For each of 11 hafnium-doped crystals that contain phosphorus, the table gives the change in volume per atom and substitution energy, computed with PET-OMat-S using the UPET 0.3.1 code.

| crystal | crystal structure | defect | change in volume (%) | substitution energy (eV) |
|---|---|---|---|---|
| Ca2Cu6P5 | I4/mmm | Hf-doped, cell of 26 atoms | -1.063 | 1.92 |
| YZnCuP2 | P3m1 | Hf-doped, cell of 30 atoms | -1.462 | 1.41 |
| YCuAsP | P4/nmm | Hf-doped, cell of 32 atoms | -1.606 | 1.07 |
| ZrP2 | Pnma | Hf-doped, cell of 24 atoms | -0.317 | 0.17 |
| NbCrW2P2 | P4mm | Hf-doped, cell of 24 atoms | 1.002 | -0.05 |
| BaNaP6 | Cm | Hf-doped, cell of 32 atoms | -0.028 | -0.32 |
| Ga5In2P7 | Imm2 | Hf-doped, cell of 28 atoms | 0.016 | -0.34 |
| NbP | I4_1md | Hf-doped, cell of 36 atoms | 0.658 | -0.37 |
| TaNb2P3 | P-6m2 | Hf-doped, cell of 24 atoms | 0.893 | -0.38 |
| TaP | WC type | Hf-doped, −1.2% biaxial strain in the (0001) plane, cell of 36 atoms | 0.421 | -0.45 |
| CoWP | Pnma | Hf-doped, cell of 24 atoms | 1.116 | -1.90 |

No crystal in the table has a substitution energy above that of Hf-doped Ca2Cu6P5, which comes to 1.92 eV, and none falls below that of Hf-doped CoWP, at -1.90 eV. The change in volume per atom and the substitution energy pull in opposite directions for most of these crystals, a larger change in volume per atom generally coming with a lower substitution energy. The comparison of Hf-doped NbCrW2P2 with Hf-doped TaP goes against the trend. With 1.002 % to 0.421 %, Hf-doped NbCrW2P2 has the larger change in volume per atom, but with -0.05 eV to -0.45 eV, its substitution energy is the higher of the two. Hf-doped Ca2Cu6P5 and Hf-doped YCuAsP break the pattern too: Hf-doped Ca2Cu6P5 has the larger change in volume per atom (-1.063 % against -1.606 %), yet its substitution energy, at 1.92 eV, is higher than that of Hf-doped YCuAsP (1.07 eV). Among the 3 crystals that contain copper, the mean substitution energy comes to 1.47 eV, whereas the other crystals average -0.46 eV.